Single layers: net spin moment per atom and density of states near the Fermi level

Using FLEUR, the net spin moment per atom and density of states near the Fermi level were calculated at the PBEsol level for 9 single layers, and the values are summarised in the following table. The geometries were taken from earlier relaxations performed with PBE.

| crystal | net moment per atom (μB) | DOS within 0.2 eV of the Fermi level (states/eV per atom) |
|---|---|---|
| FeCl2 | 1.333 | 0.840 |
| Fe2AsI | 1.326 | 0.608 |
| CoBr2 | 0.935 | 1.784 |
| NbCrSe4 | 0.410 | 0.437 |
| ZrTiV2S8 | 0.170 | 0.533 |
| HfVS4 | 0.168 | 0.487 |
| VSbSe4 | 0.137 | 0.690 |
| VSnS4 | 0.118 | 0.419 |
| ReWMo2Te8 | 0.054 | 0.334 |

Broadly speaking, the net spin moment per atom follows the density of states near the Fermi level: where one is higher, the other is usually larger. This tendency is not without exceptions. VSbSe4 has a higher density of states near the Fermi level than NbCrSe4 (0.690 states/eV per atom against 0.437 states/eV per atom), yet its net spin moment per atom is smaller (0.137 μB against 0.410 μB).